The table below gives the degree of spin polarisation near the Fermi level and maximum atomic spin moment of 10 crystals that contain aluminium. I calculated all values with PBE in VASP 6.6.1.

```json
[
  {"crystal": "Al3Co2Cu (C2/m)", "degree of spin polarisation (%)": 29, "max. spin moment of an atom (μB)": 0.58},
  {"crystal": "AlCo (P2/m)", "degree of spin polarisation (%)": 19, "max. spin moment of an atom (μB)": 0.74},
  {"crystal": "TiAl2BiO6 (R3)", "degree of spin polarisation (%)": 100, "max. spin moment of an atom (μB)": 0.84},
  {"crystal": "AlCo6Mo (P-6m2)", "degree of spin polarisation (%)": 61, "max. spin moment of an atom (μB)": 1.02},
  {"crystal": "TiAlCo6 (P4/mmm)", "degree of spin polarisation (%)": 83, "max. spin moment of an atom (μB)": 1.40},
  {"crystal": "PrAlSO2 (P4/mmm)", "degree of spin polarisation (%)": 100, "max. spin moment of an atom (μB)": 1.91},
  {"crystal": "Mn2AlInCo4 (R-3m)", "degree of spin polarisation (%)": 53, "max. spin moment of an atom (μB)": 2.80},
  {"crystal": "NdAlSi (I4_1md)", "degree of spin polarisation (%)": 75, "max. spin moment of an atom (μB)": 3.06},
  {"crystal": "NdAl4AuGe2 (R-3m)", "degree of spin polarisation (%)": 70, "max. spin moment of an atom (μB)": 3.17},
  {"crystal": "GdAlCu (P6_3/mmc)", "degree of spin polarisation (%)": 6, "max. spin moment of an atom (μB)": 6.86}
]
```

Across this set, the degree of spin polarisation near the Fermi level gives no reliable indication of the maximum atomic spin moment. The mean maximum atomic spin moment is 1.31 μB for the 5 crystals that contain cobalt and 3.17 μB for the others.